**Films with (110) faces and their density of states near the Fermi level and mean nearest-neighbour distance**

Here are 12 films with (110) faces, and for each one we've got the density of states near the Fermi level and mean nearest-neighbour distance, computed with r2SCAN+SOC using the unnamed plane-wave code.

```
crystal        crystal structure    film  DOS within 0.2 eV of the Fermi level (states/eV per atom)  mean nearest-neighbour distance (Å)
Ra(110)                      bcc  17.9 Å                                                      1.083                               4.5099
PbBi(110)                 P4/mmm  15.0 Å                                                      0.558                               3.3512
La2BiTe(110)            I4_1/amd   9.2 Å                                                      0.605                               3.2106
Ta3WMo2(110)              P4/mmm   9.0 Å                                                      0.791                               2.7287
InAs(110)              rock salt   8.0 Å                                                      0.341                               2.7104
Mg2TaPt3(110)             P4/mmm   8.1 Å                                                      0.558                               2.7072
VRh8(110)                 I4/mmm  11.3 Å                                                      1.252                               2.6033
TiRu2Si(110)             Heusler  18.9 Å                                                      0.224                               2.5517
TaAlCu2(110)              P4/mmm  10.1 Å                                                      0.556                               2.5432
VRu(110)               CsCl type  12.6 Å                                                      1.273                               2.5236
TaMoN(110)                P4/nmm   6.5 Å                                                      0.489                               2.1488
TaVC2(110)                P4/mmm   6.5 Å                                                      0.616                               2.0897
```

There's no obvious trend connecting density of states near the Fermi level with mean nearest-neighbour distance in these data. With density of states near the Fermi level at 0.605 states/eV per atom and 0.616 states/eV per atom, La2BiTe(110) and TaVC2(110) are practically twins there, but not in mean nearest-neighbour distance, where they have 3.2106 Å and 2.0897 Å.